**Band gaps for crystals that contain oxygen**

Using LDA (VWN) as implemented in FLEUR MaX-R8.1, the band gaps were calculated for 7 crystals that contain oxygen. The results are shown below. A relaxation with LDA preceded these calculations and provided the crystal structures. The mean atomic mass is taken from the formula, not computed in the calculations.

| crystal | band gap (eV) | mean atomic mass (u) |
|---|---|---|
| TiO2 (rutile) | 1.834 | 26.62 |
| TiO2 (P4_2/nmc) | 2.343 | 26.62 |
| NbAlO4 (P-4m2) | 2.275 | 30.65 |
| TiCl2O (P4/mmm) | 1.114 | 33.69 |
| TiNbO4 (P-4m2) | 0.000 | 34.13 |
| GeO2 (rutile) | 1.829 | 34.88 |
| SnO2 (P4_2/nmc) | 1.057 | 50.24 |

Of the crystals in the table, TiO2 (P4_2/nmc) has the largest band gap, 2.343 eV, and TiNbO4 the smallest, 0.000 eV. If we order the crystals by band gap, the mean atomic mass mostly falls along the list. Check NbAlO4 and TiO2 (rutile) for yourself. NbAlO4 has the larger band gap (2.275 eV, against 1.834 eV for TiO2 (rutile)), yet its mean atomic mass (30.65 u) is higher than that of TiO2 (rutile) (26.62 u).